The table lists the minimum direct gap and effective electron mass of 7 crystals that contain oxygen, calculated with r2SCAN in GPAW 26.7.0. All structures had first been relaxed with PBE.

| crystal | structure | minimum direct gap (eV) | electron mass (mₑ) |
|---|---|---|---|
| SiCO4 | F-43m | 6.316 | 0.641 |
| SiGeO4 | I4_1md | 3.384 | 0.338 |
| ZrO2 | I4_1/amd | 4.665 | 0.657 |
| AlGa2InO6 | P-3m1 | 2.604 | 0.257 |
| AlAgO2 | R-3m | 3.389 | 0.494 |
| ZrHfPb2O6 | P4mm | 3.045 | 0.333 |
| Si3GeO8 | Cmmm | 4.337 | 0.425 |

On the whole, the minimum direct gap rose with the effective electron mass, though not in every case. ZrO2 and SiCO4 went against this. ZrO2 had the larger effective electron mass, 0.657 mₑ against 0.641 mₑ, but its minimum direct gap, 4.665 eV, was smaller than the 6.316 eV of SiCO4. The smallest effective electron mass in the table belonged to AlGa2InO6 (0.257 mₑ), the largest to ZrO2 (0.657 mₑ).